**Density of states near the Fermi level and density of crystals of space group P-6m2 that contain nitrogen**

Listed here are 13 crystals of space group P-6m2 that contain nitrogen together with their density of states near the Fermi level and density. The calculations used PBE as implemented in GPAW.

| crystal | DOS within 0.2 eV of the Fermi level (states/eV per atom) | density (g/cm³) |
|---|---|---|
| Ti2NCl | 0.501 | 4.809 |
| TiNbCN | 0.465 | 5.636 |
| HfVN2 | 0.465 | 10.388 |
| WMoN2 | 0.443 | 12.638 |
| TaWN2 | 0.419 | 15.364 |
| WMo3N4 | 0.375 | 10.827 |
| Nb4WC2N3 | 0.356 | 9.460 |
| TaNb4CN4 | 0.302 | 9.370 |
| Sc2TaBiN4 | 0.273 | 9.044 |
| Al3WN4 | 0.212 | 7.259 |
| TaNb3N4 | 0.197 | 10.028 |
| BeSiN2 | 0.112 | 2.773 |
| Ta2NbN3 | 0.052 | 12.599 |

Of all entries, TaWN2 has the highest density (15.364 g/cm³) and BeSiN2 the lowest (2.773 g/cm³). No clear trend links density to density of states near the Fermi level in this set.

Since PBE usually gives slightly larger volumes than measured, its densities are slightly too low.